Computed work function, surface energy and mean nearest-neighbour distance of selected films with (100) faces

This table collects calculated work function, surface energy and mean nearest-neighbour distance for 10 films with (100) faces, obtained with rev-vdW-DF2 in CP2K.

| crystal | crystal structure | film | work function (eV) | surface energy (J/m²) | mean nearest-neighbour distance (Å) |
|---|---|---|---|---|---|
| Hf2Ta3(100) | C2/m | 6.9 Å | 3.482 | 2.1 | 2.77 |
| PdSn(100) | Pnma | 12.3 Å | 4.428 | 1.3 | 2.73 |
| Nb2Mo3(100) | C2/m | 6.5 Å | 3.814 | 3.3 | 2.63 |
| WP2(100) | C2/m | 11.2 Å | 5.039 | 1.8 | 2.42 |
| PdPtSi2(100) | Pmn2_1 | 5.3 Å | 4.891 | 1.7 | 2.41 |
| PtIrSi2(100) | Pmn2_1 | 7.1 Å | 5.085 | 2.2 | 2.37 |
| NbP2(100) | C2/m | 3.9 Å | 4.417 | 2.3 | 2.33 |
| AlGa2As2N(100) | I-4m2 | 5.7 Å | 4.842 | 0.8 | 2.22 |
| YSc2In2N5(100) | C2/m | 9.5 Å | 5.311 | 2.3 | 2.20 |
| ZrHfO4(100) | Cmmm | 3.5 Å | 6.139 | 2.2 | 2.05 |

The largest mean nearest-neighbour distance belongs to Hf2Ta3(100), at 2.77 Å, while ZrHfO4(100) has the smallest, at 2.05 Å. The mean nearest-neighbour distance and the work function tend to move in opposite directions: a larger mean nearest-neighbour distance usually goes with a smaller work function. WP2(100) and NbP2(100) break the pattern. The mean nearest-neighbour distance is 2.42 Å for WP2(100) and 2.33 Å for NbP2(100), yet the work function of WP2(100), 5.039 eV, is larger than the 4.417 eV of NbP2(100).